The following table presents calculated values of the maximum zone-centre phonon frequency without LO shift and lattice parameter a for 8 crystals with the half-Heusler structure. The calculations were performed in VASP 6.6.1 with r2SCAN.

| crystal | max. phonon at Γ, no LO shift (cm⁻¹) | a (Å) |
|---|---|---|
| YPtBi | 162.4 | 6.706 |
| YPdBi | 158.4 | 6.691 |
| MnHgSi | 200.0 | 6.243 |
| HfAlAu | 257.5 | 6.238 |
| MnGaPt | 197.2 | 5.981 |
| PtMoSi | 252.6 | 5.893 |
| NiPtSi | 370.3 | 5.566 |
| CoWSi | 333.7 | 5.520 |

The maximum zone-centre phonon frequency without LO shift ranges from 158.4 cm⁻¹ for YPdBi to 370.3 cm⁻¹ for NiPtSi. Crystals with a higher maximum zone-centre phonon frequency without LO shift tend to have a smaller lattice parameter a, although the relation is not strict. YPtBi departs from this tendency: its maximum zone-centre phonon frequency without LO shift is higher than that of YPdBi (162.4 cm⁻¹ against 158.4 cm⁻¹), yet its lattice parameter a is larger (6.706 Å against 6.691 Å). Separating the 4 crystals that contain silicon from the remainder gives mean values of the maximum zone-centre phonon frequency without LO shift of 289.1 cm⁻¹ and 193.9 cm⁻¹, respectively.